### Calculated minimum direct gap and mean nearest-neighbour distance for crystals that contain mercury

The minimum direct gap and mean nearest-neighbour distance shown here for 14 crystals that contain mercury were obtained by calculation, with PBE+D3 as the method and CP2K 2026.2 as the program.

| crystal | minimum direct gap (eV) | mean nearest-neighbour distance (Å) |
|---|---|---|
| HgPbTe2 (P3m1) | 0.54 | 2.9184 |
| HgPbTe2 (R3m) | 0.76 | 2.9106 |
| CdHgI4 (P-4m2) | 1.47 | 2.8441 |
| MgHg2Te3 (I-4m2) | 0.28 | 2.8240 |
| HgPbS2 (R3m) | 1.06 | 2.7879 |
| HgTe (P3_221) | 0.43 | 2.7870 |
| CuAgHgI4 (P222) | 0.56 | 2.6972 |
| MgZn3HgTe5 (R3m) | 0.54 | 2.6893 |
| Cd7HgTe2Se6 (Amm2) | 0.21 | 2.6824 |
| Li2HgSiTe4 (I-42m) | 0.83 | 2.6137 |
| Zn2HgTe2Se (I-4m2) | 0.15 | 2.6123 |
| Hg3SeS2 (C2) | 0.77 | 2.4436 |
| Zn3CdHg2S6 (Cm) | 0.77 | 2.4003 |
| Ba2HgB2O6 (R-3m) | 1.42 | 1.7490 |

In this set, the mean nearest-neighbour distance does not follow the minimum direct gap in any recognisable way. The 8 crystals that contain tellurium have a mean minimum direct gap of 0.47 eV, the others one of 1.01 eV. No crystal in the table exceeds CdHgI4 in minimum direct gap, which reaches 1.47 eV there, and none falls below Zn2HgTe2Se, at 0.15 eV.